The table below lists the Poisson's ratio, Young's modulus and band gap of 6 crystals that contain indium, all calculated with MS2 in VASP.

| crystal | structure | Poisson's ratio | Young's modulus (GPa) | band gap (eV) |
|---|---|---|---|---|
| ScInN2 | P4/mmm | 0.237 | 308 | 0.60 |
| InSb | zinc blende | 0.311 | 48 | 0.00 |
| InAs | zinc blende | 0.320 | 60 | 0.00 |
| Sc3InN4 | Pm-3m | 0.214 | 356 | 0.66 |
| ScIn3N4 | Pm-3m | 0.254 | 272 | 0.21 |
| InSb | rock salt | 0.413 | 30 | 0.00 |

If we separate the 3 crystals that contain scandium from the rest, the mean band gap is 0.49 eV for the first group and 0.00 eV for the second. Crystals with a larger band gap mostly have a lower Poisson's ratio.